## Transverse speed of sound and lattice parameter a for a set of crystals of the Cu3Au type

Calculations with VASP at the r2SCAN level have now been completed for 10 crystals of the Cu3Au type, and the table gives their transverse speed of sound and lattice parameter a. Mean atomic masses were taken from the formulas, not from the calculations.

```
crystal,transverse speed of sound (km/s),a (Å),mean atomic mass (u)
YIn3,1.96,4.6171,108.3
LuPd3,2.21,4.0574,123.6
NbIr3,3.42,3.9042,167.4
FePt3,2.22,3.8908,160.3
AlPt3,2.44,3.8906,153.1
TaRu3,3.15,3.8772,121.0
FePd3,2.63,3.8628,93.8
Mn3Si,3.87,3.6916,48.2
NbCo3,3.89,3.6132,67.4
FeNi3,3.43,3.5132,58.0
```

Where the transverse speed of sound is higher, the lattice parameter a is usually smaller. Against this trend, NbIr3 has a higher transverse speed of sound than AlPt3 (3.42 km/s and 2.44 km/s), but its lattice parameter a of 3.9042 Å is larger than the 3.8906 Å of AlPt3.